Each row of the table is one of 11 crystals that contain scandium. The columns give the elastic constant C13 and transverse speed of sound. All entries were obtained with SevenNet-l3i5 in SevenNet 0.13.0.

```
crystal      structure  C13 (GPa)  transverse speed of sound (km/s)
Eu2Sc2As2C       P-6m2       42.6                              1.95
ScSbO4             I-4       15.8                              2.07
Sr2Sc2As2C       P-6m2       34.4                              2.26
LaScO3             R32       83.9                              3.08
ScGaIn2O6           R3      109.8                              3.29
Sc4S3O3            R32       64.8                              3.32
YSc2Ga2N5        I-4m2      126.7                              3.36
Sc6O             P-31m      107.1                              3.52
ScZnAlO4           R3m      120.0                              3.98
YSc2GaN4        I4/mmm      128.4                              4.59
Sc3Al4GaO12         R3      105.7                              4.80
```

Where the transverse speed of sound is higher, the elastic constant C13 is mostly higher too. Sc3Al4GaO12 and YSc2Ga2N5 go against this tendency. Sc3Al4GaO12 has the higher transverse speed of sound, 4.80 km/s against 3.36 km/s. Yet its elastic constant C13 is lower, 105.7 GPa against 126.7 GPa. The transverse speed of sound ranges from 1.95 km/s for Eu2Sc2As2C to 4.80 km/s for Sc3Al4GaO12. Sc4S3O3 and YSc2Ga2N5 are close in transverse speed of sound, with 3.32 km/s and 3.36 km/s. They are far apart in elastic constant C13, with 64.8 GPa and 126.7 GPa.